Values of Poisson's ratio, density and shear modulus for crystals that contain tellurium

Calculations with MACE-MPA-0+D3(BJ) in MACE yield the Poisson's ratio, density and shear modulus of the 8 crystals that contain tellurium in the table.

| crystal | structure | Poisson's ratio | density (g/cm³) | shear modulus (GPa) |
|---|---|---|---|---|
| Al2TeSe | P3m1 | 0.26 | 3.94 | 15.4 |
| Al4Ga2In2Te3Se5 | Pm | 0.27 | 4.66 | 14.7 |
| Ag2HgSiTe4 | I-42m | 0.39 | 6.37 | 10.3 |
| CdTe2 | Pa-3 | 0.35 | 6.71 | 14.1 |
| BiSb3Te6 | Pm | 0.30 | 6.91 | 17.7 |
| InBi2SbTe6 | Pm | 0.31 | 7.28 | 15.1 |
| W2Mo2TeSe7 | Pm | 0.26 | 8.18 | 31.6 |
| W3MoTe3SeS4 | Pm | 0.25 | 8.40 | 36.4 |

As a tendency, crystals whose Poisson's ratio is higher have a lower shear modulus. A counterexample is BiSb3Te6, whose Poisson's ratio of 0.30 is higher than the 0.26 of Al2TeSe, while its shear modulus, 17.7 GPa, is higher than the 15.4 GPa found for Al2TeSe. The Poisson's ratio ranges from 0.25 for W3MoTe3SeS4 to 0.39 for Ag2HgSiTe4.